# Table of gap between filled and empty levels and maximum atomic spin moment for point defects in crystals that contain selenium

The table lists the gap between filled and empty levels and maximum atomic spin moment of 10 point defects in crystals that contain selenium, calculated with LDA in CP2K. These calculations start from structures that had already been relaxed with r2SCAN.

```
crystal     crystal structure                               defect  gap between filled and empty levels (eV)  max. spin moment of an atom (μB)
MgCdSeS                  Pmm2           As-doped, cell of 32 atoms                                      0.09                               0.6
Cr2CdSe4               spinel           Pb-doped, cell of 28 atoms                                      0.00                               3.4
Ga2HgSe4                  I-4                                5% Bi                                      0.03                               0.5
LaTlSe2                  R-3m  Se-on-Tl antisite, cell of 28 atoms                                      0.24                               1.9
InHgAsSe                  R3m           Ti-doped, cell of 28 atoms                                      0.00                               0.8
MgMnCr4Se8              F-43m         Cr vacancy, cell of 27 atoms                                      0.00                               4.5
Al2CuAsSe2              I-4m2           Bi-doped, cell of 30 atoms                                      0.00                               0.4
GeSnSeS3                   P1           As-doped, cell of 36 atoms                                      0.46                               0.7
Ga2SeS2                I4_1md           Sn-doped, cell of 30 atoms                                      0.12                               0.3
MgSe                      R3m            P-doped, cell of 24 atoms                                      0.00                               0.6
```

The 3 crystals that contain sulfur have a mean gap between filled and empty levels of 0.22 eV. For the remainder the mean is 0.04 eV. No clear trend links the gap between filled and empty levels to the maximum atomic spin moment among these crystals.